# Data brief: net spin moment per atom and lattice parameter a of crystals with the spinel structure

For 14 crystals with the spinel structure, the net spin moment per atom and lattice parameter a were calculated with r2SCAN using the unnamed code. The results are tabulated below. No calculation was needed for the mean atomic mass, which followed from the formula.

| crystal | net moment per atom (μB) | a (Å) | mean atomic mass (u) |
|---|---|---|---|
| Fe2CoO4 | 1.9 | 8.45 | 33.52 |
| MnCr2S4 | 1.6 | 10.13 | 41.02 |
| Cr2CoO4 | 1.3 | 8.35 | 32.42 |
| V2CoO4 | 1.0 | 8.39 | 32.12 |
| Cr2CdS4 | 0.9 | 10.28 | 49.23 |
| LiMn2O4 | 0.7 | 8.07 | 25.83 |
| In2FeS4 | 0.6 | 10.62 | 59.10 |
| Cr2FeTe4 | 0.3 | 11.35 | 95.75 |
| Cu2SnO4 | 0.3 | 8.58 | 44.26 |
| Cr2FeS4 | 0.3 | 9.96 | 41.15 |
| Cr2FeSe4 | 0.3 | 10.50 | 67.96 |
| Co2NiO4 | 0.3 | 8.01 | 34.37 |
| Ga2CuO4 | 0.1 | 8.32 | 38.14 |
| MnIn2O4 | 0.0 | 9.03 | 49.80 |

Of all entries, Cr2FeTe4 gave the largest lattice parameter a (11.35 Å) and Co2NiO4 the smallest (8.01 Å). A higher mean atomic mass tended to go with a larger lattice parameter a. Co2NiO4 and V2CoO4 went against this tendency. Co2NiO4 had the higher mean atomic mass (34.37 u against 32.12 u), yet its lattice parameter a (8.01 Å) was smaller than that of V2CoO4 (8.39 Å). The series Cr2FeS4 9.96 Å, Cr2FeSe4 10.50 Å, Cr2FeTe4 11.35 Å differed in one element only, taken down a group, and the lattice parameter a grew at each step. The 8 crystals that contain oxygen had a mean lattice parameter a of 8.40 Å. The others had a mean of 10.47 Å.